# Table of elastic constant C12 and Debye temperature for crystals that contain selenium

Consider 12 crystals that contain selenium. For each of them, elastic constant C12 and Debye temperature were calculated with LDA, using GPAW, and the results are collected in the table.

| crystal | C12 (GPa) | elastic Debye temperature (K) |
|---|---|---|
| Na3BiSe4 (I-43m) | 18.7 | 121.6 |
| HgCdSe2 (P-4m2) | 37.9 | 164.5 |
| AlTlSe2 (I4/mcm) | 23.9 | 195.6 |
| SnPb2TeSe2 (I4/mmm) | 60.6 | 209.8 |
| SiSe2 (I-42d) | −0.7 | 221.9 |
| BeCd2Se3 (I-4m2) | 36.1 | 236.1 |
| LuBSe3 (R-3c) | 60.8 | 241.0 |
| WSe3 (ReO3 type) | 33.2 | 253.8 |
| NaCuSe (P4/nmm) | 19.2 | 276.4 |
| RbScSe2 (R-3m) | 25.1 | 280.6 |
| GeSe (R3m) | 26.9 | 306.4 |
| GeSe (rock salt) | 6.7 | 351.0 |

Within this table, Debye temperature and elastic constant C12 show no clear relation. At the top of the range stands LuBSe3, with an elastic constant C12 of 60.8 GPa. At the bottom stands SiSe2, with −0.7 GPa.